This data set lists the density of states near the Fermi level and maximum atomic spin moment of 11 crystals that contain nickel. All values were calculated with PBEsol in VASP 6.6.1.

<table>
<tr><th>crystal</th><th>structure</th><th>DOS within 0.2 eV of the Fermi level (states/eV per atom)</th><th>max. spin moment of an atom (μB)</th></tr>
<tr><td>Dy2NiIr</td><td>Heusler</td><td>4.329</td><td>4.69</td></tr>
<tr><td>CoNiRu</td><td>P2_1/m</td><td>1.456</td><td>1.02</td></tr>
<tr><td>Ni3O</td><td>P6_322</td><td>1.397</td><td>0.29</td></tr>
<tr><td>Ni3Cu2</td><td>I4/mmm</td><td>1.273</td><td>0.46</td></tr>
<tr><td>CoNi</td><td>P4/nmm</td><td>1.268</td><td>1.63</td></tr>
<tr><td>Mn2Co2Ni3Pd</td><td>Pmm2</td><td>1.261</td><td>3.25</td></tr>
<tr><td>MnCoNi6</td><td>P4/mmm</td><td>1.192</td><td>3.25</td></tr>
<tr><td>Fe4Ni</td><td>Fmmm</td><td>1.076</td><td>2.33</td></tr>
<tr><td>FeNi2Pd</td><td>Pmm2</td><td>0.793</td><td>3.04</td></tr>
<tr><td>Cd2Co3Ni3N2</td><td>P4mm</td><td>0.661</td><td>1.07</td></tr>
<tr><td>CrNiAs</td><td>P-62m</td><td>0.558</td><td>2.73</td></tr>
</table>

The density of states near the Fermi level of a crystal here gives little indication of its maximum atomic spin moment. Although their density of states near the Fermi level is almost identical, 1.273 states/eV per atom for Ni3Cu2 and 1.261 states/eV per atom for Mn2Co2Ni3Pd, the two differ markedly in maximum atomic spin moment: 0.46 μB against 3.25 μB. The values of density of states near the Fermi level span from 0.558 states/eV per atom (CrNiAs) up to 4.329 states/eV per atom (Dy2NiIr).